## Computed density, longitudinal speed of sound and volume per atom of selected crystals that contain zirconium

For this report I calculated the density, longitudinal speed of sound and volume per atom of 8 crystals that contain zirconium, using PBEsol in GPAW, and the results are gathered in the table below.

```
crystal       structure  density (g/cm³)  longitudinal speed of sound (km/s)  volume per atom (Å³)
ZrMo3N4           P-6m2             8.81                                 7.6                10.247
ZrHfO4             R-3m             8.60                                 7.0                10.734
ZrHf3N4           Pm-3m            12.31                                 6.5                11.510
Zr3VC4             Cmmm             6.61                                 8.6                11.694
Ba2ZrHfO6        P4/mmm             7.31                                 6.5                14.544
ZrHfSi2S2          Imma             6.58                                 6.4                16.411
ZrHfTeO3           Pmm2             6.91                                 3.3                17.838
ZrNiSn     half-Heusler             8.00                                 5.5                18.579
```

The longitudinal speed of sound ranges from 3.3 km/s for ZrHfTeO3 up to 8.6 km/s for Zr3VC4. Crystals whose volume per atom is larger mostly turn out to have a lower longitudinal speed of sound. Zr3VC4 and ZrHfO4 are a case where the tendency fails, since Zr3VC4 has the larger volume per atom (11.694 Å³ compared with 10.734 Å³) but a longitudinal speed of sound that is higher (8.6 km/s compared with 7.0 km/s). The mean longitudinal speed of sound is 5.6 km/s for the 3 crystals that contain oxygen and 6.9 km/s for all the others.